Density, transverse speed of sound and minimum optical phonon frequency for a set of crystals that contain oxygen

The table below lists the density, transverse speed of sound and minimum optical phonon frequency of 19 crystals that contain oxygen, all calculated with SevenNet-l3i5+D3(BJ) in SevenNet.

| crystal | structure | density (g/cm³) | transverse speed of sound (km/s) | min. optical phonon at Γ (cm⁻¹) |
|---|---|---|---|---|
| LaAgSeO | P3m1 | 6.14 | 1.4 | 39.43 |
| TaBi2AsO8 | P2/c | 7.35 | 2.2 | 43.25 |
| BaSrZr2O6 | Pmm2 | 5.62 | 3.7 | 47.57 |
| ZnSn2O3 | Cmm2 | 5.64 | 1.6 | 48.86 |
| LaAgTeO | P3m1 | 6.39 | 1.3 | 49.18 |
| AlGaCu2O4 | P-3m1 | 5.69 | 3.4 | 57.97 |
| Na2NbBiO6 | R3 | 5.81 | 3.1 | 62.64 |
| Si2GePbO8 | C2 | 4.31 | 2.1 | 66.23 |
| Cr2CuAgO4 | C2/m | 6.01 | 2.4 | 74.29 |
| HfZn4SiO8 | I-4 | 5.59 | 2.3 | 76.04 |
| HfZn2SiO6 | R3 | 7.14 | 3.7 | 78.56 |
| LaScFeBiO6 | R3 | 7.02 | 2.9 | 90.10 |
| HfSiSn2O8 | Cmm2 | 7.05 | 3.9 | 101.11 |
| AlInCu2O4 | C2/m | 5.81 | 3.0 | 103.48 |
| LuNbSi2O8 | I-4m2 | 5.72 | 4.0 | 107.23 |
| MgZnSi2O6 | Pmc2_1 | 4.83 | 5.2 | 138.36 |
| Mg4Al6SO12 | I-43m | 2.54 | 4.0 | 148.48 |
| Mg2HfTiO6 | R3 | 5.68 | 3.7 | 160.81 |
| Si2GeSnO8 | Cmm2 | 5.58 | 5.0 | 170.90 |

Crystals with a higher transverse speed of sound tend to have a higher minimum optical phonon frequency as well. Among the departures from this tendency is BaSrZr2O6. Its transverse speed of sound of 3.7 km/s exceeds the 2.3 km/s of HfZn4SiO8, whereas its minimum optical phonon frequency (47.57 cm⁻¹) is lower than the 76.04 cm⁻¹ found for HfZn4SiO8. For the 3 entries that contain silver, the mean transverse speed of sound comes to 1.7 km/s. The other entries average 3.4 km/s. These results do not establish that each crystal can actually be made. Some of the structures considered exist only on paper.